# Point defects in crystals that contain sodium: defect formation energy and outward shift of the neighbours

Listed here are 11 point defects in crystals that contain sodium with their defect formation energy and outward shift of the neighbours, calculated at the PET-OMAD-S level using UPET.

| crystal | crystal structure | defect | defect formation energy (eV) | mean outward shift of neighbours (Å) |
|---|---|---|---|---|
| NaLiSc2Te4 | P4/mmm | Te vacancy (next to 2 Li and 4 Sc), cell of 31 atoms | 3.001 | 0.198 |
| NaPt3B | P6/mmm | B vacancy, cell of 29 atoms | 2.192 | -0.056 |
| Na2Al2SiGe | P4mm | Na-on-Ge antisite, cell of 24 atoms | 2.070 | -0.022 |
| NaYPd10 | P6/mmm | Pd vacancy (8-fold site), cell of 35 atoms | 1.365 | -0.098 |
| Na4MgAu | I422 | Au vacancy, cell of 23 atoms | 1.290 | 0.018 |
| NaAlSi | P4/nmm | Si vacancy, +0.75% biaxial strain in the (001) plane, cell of 23 atoms | 1.263 | -0.066 |
| Na2Re2AsP | P4mm | Na vacancy (next to 1 As, 4 Na, 4 P and 4 Re), +3% biaxial strain in the (001) plane, cell of 23 atoms | 1.007 | -0.033 |
| Na2Ti2Sb2O | I4/mmm | Na vacancy, cell of 34 atoms | 0.842 | -0.018 |
| NaS | P6_3/mmc | S vacancy, cell of 31 atoms | 0.773 | -0.314 |
| KBaNa4 | P-6m2 | Ba vacancy, cell of 35 atoms | 0.459 | 0.004 |
| Na2H | CdI2 type | H vacancy, cell of 26 atoms | 0.431 | 0.078 |

The defect formation energy ranges from 0.431 eV for the H vacancy in Na2H to 3.001 eV for the Te vacancy in NaLiSc2Te4. In this table, the defect formation energy and the outward shift of the neighbours show no clear relation to each other.

I treat the defects as neutral and give their energies for exchange of atoms with the pure elements.